### Point defects in crystals that contain sulfur: calculated gap between filled and empty levels, change in volume per atom and distance to the site's neighbours

The gap between filled and empty levels, change in volume per atom and distance to the site's neighbours given below for 8 point defects in crystals that contain sulfur come from calculations with HSE06 in the unnamed code.

| crystal | crystal structure | defect | gap between filled and empty levels (eV) | change in volume (%) | mean distance to neighbours (Å) |
|---|---|---|---|---|---|
| In2Ag2Se3S | C2 | Cd-doped, cell of 32 atoms | 0.0 | -0.4 | 2.62 |
| BaAl2Se2S2 | Cccm | 25% As | 1.0 | 0.5 | 2.46 |
| AlAgS2 | P3m1 | 5.56% Se | 2.7 | 0.9 | 2.49 |
| ZnCu2SiS4 | Pmn2_1 | Cd-doped, cell of 32 atoms | 2.6 | 1.6 | 2.53 |
| AlGaCu2S4 | I-42m | 10% Zn | 0.0 | 1.7 | 2.35 |
| PdS | P4_2/m | Sb-doped, cell of 32 atoms | 0.0 | 2.3 | 2.54 |
| Ag3AsS4 | Pmn2_1 | 25% Bi | 1.0 | 2.5 | 2.46 |
| ZnS | P6_3mc | 25% Sn | 1.2 | 13.6 | 2.80 |

ZnS with 25% Sn stands out with the largest distance to the site's neighbours, 2.80 Å, whereas the smallest value, 2.35 Å, is found for AlGaCu2S4 with 10% Zn. We see no clear connection between the change in volume per atom and the distance to the site's neighbours among these crystals. Taken as a group, the 3 crystals that contain aluminium average 2.43 Å in distance to the site's neighbours, against 2.59 Å for all other entries.